**The gap between filled and empty levels and maximum atomic spin moment of point defects in crystals that contain bismuth, calculated**

For 7 point defects in crystals that contain bismuth, the table shows gap between filled and empty levels and maximum atomic spin moment. These are results of LDA calculations run in SIESTA 5.4.2. The structures had been relaxed beforehand with PBE.

| crystal | crystal structure | defect | gap between filled and empty levels (eV) | max. spin moment of an atom (μB) |
|---|---|---|---|---|
| MnBi2Te4 | – | Ge-doped, sheet, cell of 28 atoms | 0.79 | 4.27 |
| TiWBi2O8 | C2 | Bi vacancy (site 1 of 2), cell of 23 atoms | 0.39 | 0.50 |
| LiBiF6 | R-3 | Li interstitial, cell of 33 atoms | 0.05 | 0.18 |
| TaNb2BiO10 | Amm2 | Hf-doped, cell of 28 atoms | 0.03 | 0.20 |
| V3Bi3N8 | Pm | V interstitial, cell of 29 atoms | 0.00 | 0.33 |
| Bi4BrCl3O4 | Amm2 | Bi interstitial, cell of 25 atoms | 0.00 | 0.50 |
| CaMnBiAs | I4/mmm | Ni-doped, +3% biaxial strain in the (001) plane, cell of 40 atoms | 0.00 | 3.48 |

Knowing the gap between filled and empty levels of a crystal in this table says little about its maximum atomic spin moment.